The Young's modulus and longitudinal speed of sound of 9 crystals of space group C2/c were obtained from PBEsol calculations performed with the unnamed plane-wave code and are collected in the table. The column for the mean atomic mass is given by the formula and does not depend on the calculations.

| crystal | Young's modulus (GPa) | mean atomic mass (u) | longitudinal speed of sound (km/s) |
|---|---|---|---|
| TiO2 | 24.53 | 27 | 3.85 |
| MgTeH2O5 | 60.57 | 26 | 4.48 |
| LaNbS4 | 72.79 | 60 | 4.99 |
| Sr3Si2P4 | 83.39 | 49 | 5.37 |
| SrCoGe2O6 | 113.67 | 39 | 5.63 |
| SbO2 | 154.44 | 51 | 5.16 |
| Ga2GeO5 | 166.39 | 37 | 6.73 |
| Sc2GeO5 | 166.47 | 30 | 7.64 |
| Co5B2 | 265.55 | 45 | 6.93 |

Of all entries, Co5B2 has the highest Young's modulus and TiO2 the lowest, with 265.55 GPa and 24.53 GPa respectively. Crystals with a higher longitudinal speed of sound tend to have a higher Young's modulus as well. Not every pair fits. For Sr3Si2P4 the longitudinal speed of sound is 5.37 km/s and the Young's modulus is 83.39 GPa. For SbO2 they are 5.16 km/s and 154.44 GPa. The Young's modulus of Sr3Si2P4 is lower, although its longitudinal speed of sound is higher.